Listed below are 18 lithium-doped crystals that contain oxygen together with their substitution energy, change in volume per atom and distance to the site's neighbours. These quantities were computed at the PET-OMat-S level, and UPET was used for all calculations.

\begin{tabular}{lrrrrr}
\hline
crystal & crystal structure & defect & substitution energy (eV) & change in volume (\%) & mean distance to neighbours (Å) \\
\hline
La2CuO4 & Cmce & Li-doped, cell of 28 atoms & -2.6 & -1.8 & 1.9631 \\
Cu2GeO4 & I4\_1/amd & Li-doped, cell of 28 atoms & -2.4 & -2.8 & 1.9766 \\
Mg2ZnO3 & P2/m & Li-doped, cell of 48 atoms & -1.1 & -0.4 & 2.1749 \\
ZnO & rock salt & Li-doped, cell of 32 atoms & -0.9 & -1.2 & 2.1871 \\
Mg4ZnCdO6 & P-3m1 & Li-doped, cell of 48 atoms & -0.7 & -0.5 & 2.1930 \\
CdAl2O4 & spinel & Li-doped, cell of 28 atoms & -0.5 & -2.6 & 2.0226 \\
ZrTi2Pb3O9 & P4mm & Li-doped, cell of 30 atoms & -0.4 & -0.8 & 2.0384 \\
Na3BiO4 & P2/c & Li-doped, cell of 32 atoms & -0.3 & -1.6 & 2.3966 \\
Bi2SeO2 & I4/mmm & Li-doped, cell of 25 atoms & -0.3 & -0.8 & 2.0678 \\
MgZn2O3 & Cm & Li-doped, cell of 36 atoms & 0.2 & -0.7 & 2.0016 \\
Mg3Zn2CdO6 & P31m & Li-doped, cell of 36 atoms & 0.4 & -0.5 & 1.9832 \\
MgZnO2 & P3m1 & Li-doped, cell of 32 atoms & 0.5 & -0.7 & 2.0150 \\
ZnAlGaO4 & Imma & Li-doped, cell of 28 atoms & 0.7 & -0.2 & 1.9966 \\
Mg4ZnO5 & R-3m & Li-doped, cell of 40 atoms & 2.0 & 0.2 & 2.1659 \\
MgSnO3 & R-3 & Li-doped, cell of 40 atoms & 2.8 & 0.6 & 2.2318 \\
Mg4SiGeO8 & P3m1 & Li-doped, cell of 28 atoms & 3.8 & 2.8 & 2.3160 \\
BaSnO3 & cubic perovskite & Li-doped, cell of 40 atoms & 4.5 & -1.0 & 2.8912 \\
SrTiO3 & I4/mcm & Li-doped, cell of 40 atoms & 9.1 & 1.2 & 2.0688 \\
\hline
\end{tabular}

A higher substitution energy is generally accompanied by a larger change in volume per atom, although the trend is not strict. This tendency does not hold for Li-doped BaSnO3 and Li-doped Mg2ZnO3. Although Li-doped BaSnO3 has the higher substitution energy of the two (4.5 eV against -1.1 eV), its change in volume per atom, -1.0 %, is smaller than that of Li-doped Mg2ZnO3, -0.4 %. A further exception is found for Li-doped Na3BiO4 and Li-doped Mg4ZnCdO6. Although the substitution energy of Li-doped Na3BiO4 is higher (-0.3 eV against -0.7 eV), its change in volume per atom is smaller (-1.6 % against -0.5 %). Of all entries, Li-doped Mg4SiGeO8 shows the largest change in volume per atom (2.8 %) and Li-doped Cu2GeO4 the smallest (-2.8 %). When the crystals are grouped, the 8 that contain magnesium show a mean change in volume per atom of 0.1 %, while the remainder show -1.2 %. The energies reported for the defects, which are all neutral, correspond to the exchange of atoms with the pure elements.